### Crystals of space group P4/nmm that contain nitrogen: formation energy, lattice parameter c and mean nearest-neighbour distance

For 9 crystals of space group P4/nmm that contain nitrogen, the formation energy, lattice parameter c and mean nearest-neighbour distance given here were calculated with r2SCAN, using GPAW.

| crystal | formation energy (eV/atom) | c (Å) | mean nearest-neighbour distance (Å) |
|---|---|---|---|
| ScAlN2 | −1.70 | 8.4313 | 2.01 |
| TiAlN2 | −1.61 | 8.3986 | 2.03 |
| YAlN2 | −1.43 | 8.6715 | 1.99 |
| NbMoN | −0.90 | 7.8103 | 2.17 |
| NbCrN | −0.81 | 7.3650 | 2.08 |
| TiPbN2 | −0.73 | 7.6061 | 2.05 |
| TiWN | −0.33 | 7.8187 | 2.16 |
| ZrWN | −0.23 | 9.5847 | 2.22 |
| RuWN | −0.07 | 8.7003 | 2.30 |

The largest lattice parameter c in the table belongs to ZrWN (9.5847 Å), the smallest to NbCrN (7.3650 Å). For this set of crystals, knowing the lattice parameter c gives little indication of the formation energy. Although the lattice parameter c of YAlN2 (8.6715 Å) is close to that of RuWN (8.7003 Å), their formation energy values, −1.43 eV/atom and −0.07 eV/atom, are distinctly different.